## Calculated formation energies of crystals of space group P3m1

Using CP2K 2026.2 with PBE, we computed formation energies for 17 crystals of space group P3m1. The values follow. The column of mean atomic mass needs no calculation, since the formula fixes it.

```
crystal      formation energy (eV/atom)  mean atomic mass (u)
Li18Ga5Si3                      -0.2426                    21
Si5GeC6                         -0.1188                    24
NbBC2                            0.5562                    32
Ti3V3Al2C4                      -0.7176                    33
ZrSiC2                          -0.0798                    36
AlGa4SbN6                       -0.3387                    43
TiAlCu                          -0.0780                    46
Ge5C3                            0.5048                    50
MnFeNi                           0.1226                    56
HfNbCrN3                        -1.1280                    61
AlGa4InAs6                      -0.3408                    73
Zr2HfTaN4                       -1.6241                    75
TiGaInAs3                       -0.2243                    76
AlIn5As6                        -0.2774                    88
PtSiSnC                          0.1587                    88
TaCrWC                           0.0229                   107
In3Ag2Au9Pd                     -0.0359                   163
```

No clear link between the formation energy and the mean atomic mass appears here. The highest formation energy belongs to NbBC2 (0.5562 eV/atom), the lowest to Zr2HfTaN4 (-1.6241 eV/atom). Mean formation energy: -1.0303 eV/atom for the 3 crystals that contain nitrogen, -0.0536 eV/atom for the others.